## Results for crystals of space group I-42m that contain oxygen: effective electron mass and band gap

The table lists the effective electron mass and band gap of 8 crystals of space group I-42m that contain oxygen. All values were calculated with PBEsol in VASP 6.6.1.

\begin{tabular}{lrr}
\hline
crystal & electron mass (mₑ) & band gap (eV) \\
\hline
KYSn2O6 & 0.31 & 1.68 \\
RbLaSn2O6 & 0.33 & 1.49 \\
ScZr2CuO6 & 0.45 & 0.59 \\
ScAl2InO6 & 0.51 & 1.70 \\
SrCaZr2O6 & 0.91 & 3.77 \\
CaHfAl2O6 & 1.04 & 3.09 \\
BaCaTi2O6 & 1.05 & 1.95 \\
SrSc2ZrO6 & 5.96 & 2.83 \\
\hline
\end{tabular}

No crystal in the table exceeds the effective electron mass of SrSc2ZrO6, which is 5.96 mₑ. None falls below that of KYSn2O6, which is 0.31 mₑ. Crystals with a larger band gap mostly have a larger effective electron mass as well. KYSn2O6 and ScZr2CuO6 go against this tendency. KYSn2O6 has the larger band gap, 1.68 eV against 0.59 eV. Yet its effective electron mass is smaller, 0.31 mₑ against 0.45 mₑ. The 3 crystals that contain zirconium have a mean effective electron mass of 2.44 mₑ. The others have a mean of 0.65 mₑ.

Whether all of these crystals can be made is not settled by calculations of this kind. Some are known only on paper.